Point defects in crystals that contain silicon: calculated change in volume per atom, density of states near the Fermi level and distance to the site's neighbours

The following table summarizes calculated change in volume per atom, density of states near the Fermi level and distance to the site's neighbours for 12 point defects in crystals that contain silicon. The calculations employed HSE06 as implemented in the unnamed code.

| crystal | crystal structure | defect | change in volume (%) | DOS within 0.4 eV of the Fermi level (states/eV per atom) | mean distance to neighbours (Å) |
|---|---|---|---|---|---|
| Mo5Si3 | I4/mcm | Ga-doped, cell of 32 atoms | 0.59 | 0.5 | 2.594 |
| Zr5Si3 | P6_3/mcm | Ta-doped, cell of 32 atoms | -0.93 | 0.4 | 2.765 |
| YSi2 | I4_1/amd | Zr-doped, cell of 30 atoms | -1.12 | 0.3 | 3.010 |
| TiSi2 | Fddd | Mg-doped, cell of 36 atoms | 1.12 | 0.3 | 2.753 |
| HfNi2Si2 | I4/mmm | Al-doped, cell of 25 atoms | 1.36 | 0.3 | 2.409 |
| NiSi | P2_13 | 6.25% Sn | 2.90 | 0.3 | 2.552 |
| Pt2Si3 | P6_3/mmc | As-doped, cell of 40 atoms | 0.62 | 0.2 | 2.671 |
| BaSi2 | CdI2 type | 25% Sc | -7.62 | 0.2 | 3.059 |
| CoSi2 | fluorite | Ti-doped, cell of 24 atoms | 3.59 | 0.2 | 2.527 |
| HfSi2 | Cmcm | Ga-doped, cell of 30 atoms | 0.43 | 0.2 | 2.715 |
| RuSi | CsCl type | In-doped, cell of 32 atoms | 1.98 | 0.1 | 2.620 |
| FeSi | CsCl type | Ga-doped, cell of 32 atoms | 0.58 | 0.1 | 2.396 |

A larger change in volume per atom is, for the most part, accompanied by a smaller distance to the site's neighbours. A counterexample is given by In-doped RuSi and Ga-doped FeSi. With a change in volume per atom of 1.98 %, In-doped RuSi exceeds Ga-doped FeSi (0.58 %) in this respect, but its distance to the site's neighbours, 2.620 Å, is larger than the 2.396 Å found for Ga-doped FeSi.